# Films with (10-10) faces and their calculated net spin moment per atom and mean nearest-neighbour distance

The entries in the table are the net spin moment per atom and mean nearest-neighbour distance of 7 films with (10-10) faces, computed with PBEsol in the unnamed code.

<table>
<tr><th>crystal</th><th>crystal structure</th><th>film</th><th>net moment per atom (μB)</th><th>mean nearest-neighbour distance (Å)</th></tr>
<tr><td>RbKRhF6(10-10)</td><td>–</td><td>10 Å, Rb at the surface</td><td>0.111</td><td>2.110</td></tr>
<tr><td>TiCoGe(10-10)</td><td>P-62m</td><td>5.3 Å</td><td>0.132</td><td>2.435</td></tr>
<tr><td>InNi3(10-10)</td><td>P6_3/mmc</td><td>13.7 Å</td><td>0.136</td><td>2.474</td></tr>
<tr><td>Ba2TiMnSe5S(10-10)</td><td>–</td><td>12 Å, S at the surface</td><td>0.281</td><td>2.568</td></tr>
<tr><td>CrF3(10-10)</td><td>R-3c</td><td>7.1 Å</td><td>0.750</td><td>1.833</td></tr>
<tr><td>Cr3Fe4Ni2(10-10)</td><td>–</td><td>10 Å, Ni at the surface</td><td>0.806</td><td>2.358</td></tr>
<tr><td>Mn2P(10-10)</td><td>P-62m</td><td>5.2 Å</td><td>1.609</td><td>2.268</td></tr>
</table>

For these crystals, the net spin moment per atom and the mean nearest-neighbour distance appear to be unrelated. The net spin moment per atom ranges from 0.111 μB for RbKRhF6(10-10) to 1.609 μB for Mn2P(10-10).